# Calculated change in volume per atom, distance to the site's neighbours, maximum gap near the Fermi level and maximum atomic spin moment for point defects in crystals that contain oxygen

Entries: 9 point defects in crystals that contain oxygen. Columns: change in volume per atom, distance to the site's neighbours, maximum gap near the Fermi level and maximum atomic spin moment, as calculated with PBE in VASP.

```
crystal    crystal structure                                             defect  change in volume (%)  mean distance to neighbours (Å)  max. gap near the Fermi level (eV)  max. spin moment of an atom (μB)
Mg2ZnO3                P-6m2                                             25% Cu                 -0.03                            2.070                                 0.2                               0.6
HfAl2CdO6              P-3m1                         Cu-doped, cell of 40 atoms                 -1.80                            2.188                                 0.6                               0.6
Li2VAlO4                P2/m                         Hg-doped, cell of 32 atoms                  5.85                            2.306                                 0.8                               1.6
MgZnO2                  P3m1  8.33% N, +2.4% biaxial strain in the (0001) plane                 -0.22                            2.018                                 1.2                               0.4
Ta3NbN4O4                 Cm                                              25% C                  2.14                            2.012                                 1.2                               0.3
Mg2GeSnO6                 R3                          B-doped, cell of 40 atoms                  1.35                            2.024                                 1.9                               0.2
Na2TaNbO6                 C2                                             25% Hg                  5.53                            2.738                                 1.9                               0.4
Mg3ZnO4                 C2/m                                            12.5% N                  1.31                            2.145                                 2.2                               0.4
Li2ZrTeO6                 R3                          V-doped, cell of 40 atoms                 -0.70                            1.917                                 2.7                               0.2
```

The maximum atomic spin moment tends to fall as the maximum gap near the Fermi level rises, with some exceptions. Not every pair follows this. For Na2TaNbO6 with 25% Hg the maximum gap near the Fermi level is 1.9 eV, for Ta3NbN4O4 with 25% C it is 1.2 eV, yet the maximum atomic spin moment of Na2TaNbO6 with 25% Hg, at 0.4 μB, is larger than the 0.3 μB of Ta3NbN4O4 with 25% C.